Here we compare density of states near the Fermi level and maximum atomic spin moment for 11 point defects in crystals that contain oxygen. The values come from calculations with LDA, run in SIESTA 5.4.2. All structures come from an earlier relaxation with PBEsol.

\begin{tabular}{lrrrr}
\hline
crystal & crystal structure & defect & DOS within 0.4 eV of the Fermi level (states/eV per atom) & max. spin moment of an atom (μB) \\
\hline
CaFeSO & P6\_3mc & Fe vacancy, cell of 31 atoms & 0.62 & 3.460 \\
LiInO & P4/mmm & 12.5\% Co & 0.30 & 1.174 \\
CoNiO2 & R-3m & Bi-doped, cell of 28 atoms & 0.73 & 0.180 \\
NbVO4 & Imm2 & O vacancy (next to 1 Nb and 2 V), cell of 23 atoms & 0.41 & 1.479 \\
VMnO4 & Cmmm & Mn vacancy, cell of 23 atoms & 0.27 & 2.545 \\
FeAgO2 & R-3m & 14.3\% Mn & 0.62 & 2.275 \\
NbVIr2O8 & Pmmm & F-doped, cell of 24 atoms & 0.47 & 0.001 \\
VClO & – & O vacancy, sheet, cell of 23 atoms & 0.85 & 1.896 \\
Sr2CoCu2S2O2 & I4/mmm & Zn-doped, cell of 36 atoms & 0.33 & 1.547 \\
SrRuO3 & Imma & Ca-doped, cell of 30 atoms & 0.70 & 0.810 \\
CdCuO2 & P3m1 & 25\% Fe & 0.59 & 3.650 \\
\hline
\end{tabular}

Maximum atomic spin moment and density of states near the Fermi level do not follow each other in any clear way in this set. The highest density of states near the Fermi level belongs to the O vacancy in VClO (0.85 states/eV per atom). The lowest density of states near the Fermi level belongs to the Mn vacancy in VMnO4 (0.27 states/eV per atom).